Calculated values of Young's modulus, formation energy and Debye temperature for crystals that contain tantalum

For 6 crystals that contain tantalum I calculated the Young's modulus, formation energy and Debye temperature with optB88-vdW, running the calculations in VASP. The results are in the table that follows. Unlike the other columns, the mean atomic mass follows from the formula alone.

| crystal | Young's modulus (GPa) | mean atomic mass (u) | formation energy (eV/atom) | elastic Debye temperature (K) |
|---|---|---|---|---|
| TiTaW2 (Heusler) | 162.0 | 149.1 | -0.04 | 261.22 |
| Ta3In (P4/mmm) | 185.7 | 164.4 | 0.07 | 277.74 |
| TaNbW2 (Heusler) | 217.0 | 160.4 | -0.08 | 294.60 |
| TaMo (CsCl type) | 221.8 | 138.4 | -0.19 | 320.82 |
| TaW2Mo (Heusler) | 291.1 | 161.1 | -0.08 | 341.54 |
| TaAlRu2 (Heusler) | 328.8 | 102.5 | -0.73 | 451.97 |

Of all the crystals here, TaAlRu2 has the highest Debye temperature (451.97 K), while TiTaW2 has the lowest (261.22 K). Ordering the table by Debye temperature orders it by Young's modulus as well, with every crystal in the same position.